**Computed density of states near the Fermi level, defect formation energy and maximum shift of a host atom for a set of hydrogen interstitials**

The following table reports calculated density of states near the Fermi level, defect formation energy and maximum shift of a host atom for 10 hydrogen interstitials, obtained with PBE in VASP 6.6.1.

| crystal | crystal structure | defect | DOS within 0.4 eV of the Fermi level (states/eV per atom) | defect formation energy (eV) | max. shift of a host atom (Å) |
|---|---|---|---|---|---|
| Nb5Sb4 | I4/m | H interstitial, cell of 28 atoms | 0.455 | -0.37 | 0.072 |
| WSiC2 | P6_3mc | H interstitial, cell of 33 atoms | 0.387 | -0.12 | 0.073 |
| SrIr2 | cubic Laves | H interstitial, cell of 25 atoms | 0.905 | -0.05 | 0.111 |
| Ru | hcp | H interstitial, cell of 37 atoms | 0.814 | 0.29 | 0.037 |
| MnZn3 | Cu3Au type | H interstitial, cell of 33 atoms | 0.525 | 0.45 | 0.120 |
| NaAg2 | cubic Laves | H interstitial, cell of 25 atoms | 0.275 | 0.53 | 0.083 |
| Al5Mo | P6_322 | H interstitial, cell of 37 atoms | 0.210 | 0.60 | 0.089 |
| GaIn2Te3 | P-3m1 | H interstitial, cell of 25 atoms | 0.413 | 0.71 | 0.741 |
| Ta2VC3 | P-3m1 | H interstitial, cell of 25 atoms | 0.351 | 1.14 | 0.191 |
| Hf4CN3 | Pm-3m | H interstitial, cell of 33 atoms | 0.269 | 1.67 | 0.135 |

The maximum shift of a host atom and the defect formation energy are positively correlated: where the maximum shift of a host atom is larger, the defect formation energy is usually higher too. This trend is not without exceptions. The H interstitial in WSiC2 has a larger maximum shift of a host atom than the H interstitial in Ru (0.073 Å against 0.037 Å), yet its defect formation energy is lower (-0.12 eV against 0.29 eV).